Computed bulk modulus, longitudinal speed of sound and Young's modulus of crystals that contain sulfur

Using SevenNet at the SevenNet-l3i5 level, we obtain the bulk modulus, longitudinal speed of sound and Young's modulus of 12 crystals that contain sulfur, listed in the table.

| crystal | bulk modulus (GPa) | longitudinal speed of sound (km/s) | Young's modulus (GPa) |
|---|---|---|---|
| LaFeS3 (cubic perovskite) | 106 | 5.225 | 75.80 |
| Ta9FeCoS6 (P-6) | 99 | 3.608 | 74.38 |
| LaSc2S3 (Immm) | 96 | 5.684 | 94.04 |
| YS (rock salt) | 96 | 5.352 | 80.93 |
| Sc2ZrAs2S2 (Pmmm) | 88 | 5.756 | 108.46 |
| AlWMo3S8 (R3m) | 84 | 4.560 | 54.97 |
| ZnCuS2 (P3m1) | 76 | 4.909 | 52.80 |
| Zn2GaAgS4 (Pmn2_1) | 64 | 4.694 | 61.36 |
| Zn3CdTe2SeS (Amm2) | 50 | 3.809 | 49.13 |
| CdAg2SnS4 (Ama2) | 50 | 3.789 | 36.39 |
| Mg2Hg3S5 (Imm2) | 47 | 3.552 | 40.62 |
| Cd4Te3S (Pmm2) | 37 | 3.190 | 34.98 |

The Young's modulus and the longitudinal speed of sound tend to move together: where the Young's modulus is higher, the longitudinal speed of sound is usually higher too. A comparison of Ta9FeCoS6 and ZnCuS2 runs against this tendency. Ta9FeCoS6 has the higher Young's modulus of the two (74.38 GPa against 52.80 GPa), while its longitudinal speed of sound (3.608 km/s) is lower than that of ZnCuS2 (4.909 km/s). Sc2ZrAs2S2 gives the highest longitudinal speed of sound, 5.756 km/s. At the other end, Cd4Te3S gives 3.190 km/s.

We do not establish here that all of these crystals can be made. Some of them exist only on paper.